Using PW91 in GPAW, the net spin moments per atom were calculated for 7 crystals that contain arsenic, and these values make up the table below. These calculations start from crystal structures which had been relaxed with PBE beforehand. The mean atomic mass in the table is not a result of the calculations, since it follows directly from the chemical formula.

| crystal | structure | mean atomic mass (u) | net moment per atom (μB) |
|---|---|---|---|
| Mn4Sb3As | P-6m2 | 82.5 | 1.6 |
| Mn2SbAs | P-6m2 | 76.6 | 1.5 |
| Mn4SbAs3 | P-6m2 | 70.8 | 1.5 |
| MnAs | NiAs type | 64.9 | 1.4 |
| Fe4AsP | P4mm | 54.9 | 0.0 |
| NaFeAs | P4/nmm | 51.3 | 0.0 |
| AlFeAsN | P3m1 | 42.9 | 0.9 |

The mean atomic mass and the net spin moment per atom appear to be linked, since a higher mean atomic mass generally comes with a larger net spin moment per atom in this set. Fe4AsP does not follow this trend, however: its mean atomic mass is higher than that of AlFeAsN (54.9 u against 42.9 u), yet its net spin moment per atom, 0.0 μB, is smaller than the 0.9 μB of AlFeAsN. If the table is split into the 4 crystals that contain manganese and the others, the mean net spin moment per atom is 1.5 μB for the first group and 0.3 μB for the second.